Calculated densities of crystals of two elements

Listed here are densities for 10 crystals of two elements. The values were obtained from calculations with PET-OMat-S in UPET. The mean atomic mass is derived from the chemical formula rather than from the calculations.

<table>
<tr><th>crystal</th><th>mean atomic mass (u)</th><th>density (g/cm³)</th></tr>
<tr><td>RuW3 (P2/m)</td><td>163.1</td><td>17.3</td></tr>
<tr><td>MoSi (CsCl type)</td><td>62.0</td><td>7.3</td></tr>
<tr><td>TaC (WC type)</td><td>96.5</td><td>13.8</td></tr>
<tr><td>GeSe2 (P6_222)</td><td>76.9</td><td>3.5</td></tr>
<tr><td>TiAu (Pmma)</td><td>122.4</td><td>11.9</td></tr>
<tr><td>FeSn (P2_13)</td><td>87.3</td><td>8.8</td></tr>
<tr><td>Ni8W (I4/mmm)</td><td>72.6</td><td>10.7</td></tr>
<tr><td>Fe4Co (I4/mmm)</td><td>56.5</td><td>8.1</td></tr>
<tr><td>VW3 (Fm-3m)</td><td>150.6</td><td>16.2</td></tr>
<tr><td>RuGe (P6_3/mmc)</td><td>86.8</td><td>7.6</td></tr>
</table>

Crystals with a higher mean atomic mass mostly have a higher density as well. One exception is given by GeSe2 and Fe4Co, with values of mean atomic mass of 76.9 u and 56.5 u and values of density of 3.5 g/cm³ and 8.1 g/cm³. Here the crystal with the higher mean atomic mass, GeSe2, has the lower density. That GeSe2 is less dense than Fe4Co despite heavier atoms is due to the room the atoms take up. Each occupies 36.04 Å³, compared with 11.52 Å³ in Fe4Co, and density is mean atomic mass over volume per atom. Another exception is found for RuGe and Ni8W. Although RuGe has the higher mean atomic mass (86.8 u against 72.6 u), its density of 7.6 g/cm³ is lower than that of Ni8W (10.7 g/cm³). Density is mean atomic mass divided by volume per atom. For RuGe, the volume per atom is 18.86 Å³, against 11.24 Å³ for Ni8W, and this difference outweighs the heavier atoms of RuGe. RuGe is therefore the less dense. Among the listed crystals, 3 contain tungsten. Their mean density is 14.7 g/cm³, compared with 8.7 g/cm³ for the rest.